### Calculated mean nearest-neighbour distance and surface energy for films with (100) faces

This section looks at 14 films with (100) faces. For each of them, the mean nearest-neighbour distance and surface energy were calculated with PET-OMat-S, using UPET 0.3.1.

```
crystal	crystal structure	film	mean nearest-neighbour distance (Å)	surface energy (J/m²)
Fe2CoNi(100)	Imm2	3.7 Å	2.3750	2.317
YNi2B2C(100)	I4/mmm	5.3 Å	1.8297	2.054
Ni3Ru(100)	Pmmn	8.2 Å	2.4911	2.044
ZrHfTi2N2(100)	Cmmm	10.4 Å	2.1291	1.875
ZrHfO4(100)	Pmmn	5.4 Å	2.0633	1.680
CoPd(100)	C2/m	17.4 Å	2.4956	1.516
Pt2Si(100)	I4/mmm	9.8 Å	2.4602	1.453
NiPtSiGe(100)	P2_1	10.8 Å	2.3617	1.449
WAs2(100)	C2/m	12.0 Å	2.5738	1.095
HfNiGe2(100)	Pmn2_1	3.9 Å	2.4790	1.091
Si4Ge2SnC3(100)	I-4m2	5.2 Å	1.9938	1.076
Zr4As4C(100)	I4/mmm	4.6 Å	2.4368	0.584
SrAl2In2(100)	Imm2	7.1 Å	2.9130	0.555
TiVO4(100)	I-4m2	7.5 Å	1.8506	0.466
```

Among these crystals, the mean nearest-neighbour distance is largest for SrAl2In2(100) (2.9130 Å) and smallest for YNi2B2C(100) (1.8297 Å). In this table, there is no clear relation between the surface energy and the mean nearest-neighbour distance.